For 6 crystals with the rutile structure I computed the mean nearest-neighbour distance, lattice parameter c and band gap with optB88-vdW in CP2K. The table gives the results.

| crystal | mean nearest-neighbour distance (Å) | c (Å) | band gap (eV) |
|---|---|---|---|
| OsSe2 | 2.48 | 3.91 | 0.00 |
| PdF2 | 2.10 | 3.56 | 0.00 |
| ZnF2 | 2.04 | 3.20 | 3.45 |
| MgF2 | 2.01 | 3.13 | 6.71 |
| OsO2 | 1.96 | 3.21 | 0.00 |
| GeO2 | 1.91 | 2.93 | 1.11 |

The lattice parameter c and the band gap tend to run against each other: a larger lattice parameter c mostly comes with a smaller band gap. Compared with GeO2, ZnF2 has a larger lattice parameter c (3.20 Å against 2.93 Å) and still a band gap that is larger (3.45 eV against 1.11 eV). The mean band gap is 3.39 eV for the 3 crystals that contain fluorine and 0.37 eV for the remaining ones.